We computed the density of states near the Fermi level and Fermi velocity of 15 crystals with the half-Heusler structure at the PBEsol level in GPAW 26.7.0, and the table gathers the values. The geometries used throughout were relaxed beforehand with PBE, a different method from the one used for the properties.

```
crystal,DOS within 0.2 eV of the Fermi level (states/eV per atom),mean Fermi velocity (×10⁵ m/s)
MgCuSn,0.334,10.3
MnPtSb,0.308,7.0
MnNiSb,0.253,7.9
HfTiSi,2.356,1.7
NbNiSi,0.947,3.1
HfVSi,1.266,2.8
MnPtAs,0.284,6.2
MnCoSb,0.582,3.3
HfMoSi,0.803,2.4
HfCoSi,1.715,1.7
GaInPt,0.414,10.1
MnPdSb,0.308,7.4
MgAuSn,0.334,10.3
LiMgSn,0.432,8.6
MnPtSn,0.651,5.2
```

Crystals with a higher density of states near the Fermi level mostly show a lower Fermi velocity, although not every pair need follow this. One exception is given by GaInPt and MnPtAs: the density of states near the Fermi level is higher for GaInPt (0.414 states/eV per atom) than for MnPtAs (0.284 states/eV per atom), while the Fermi velocity is higher for GaInPt (10.1 ×10⁵ m/s) than for MnPtAs (6.2 ×10⁵ m/s). A second exception is MgCuSn, which has a higher density of states near the Fermi level than MnNiSb (0.334 states/eV per atom against 0.253 states/eV per atom), yet its Fermi velocity is higher than that of MnNiSb (10.3 ×10⁵ m/s against 7.9 ×10⁵ m/s). In the series MnNiSb 7.9 ×10⁵ m/s, MnPdSb 7.4 ×10⁵ m/s, MnPtSb 7.0 ×10⁵ m/s, where only one element changes down its group, the Fermi velocity decreases step by step. Splitting the table, we find a mean Fermi velocity of 2.3 ×10⁵ m/s for the 5 crystals that contain silicon and of 7.6 ×10⁵ m/s for all others.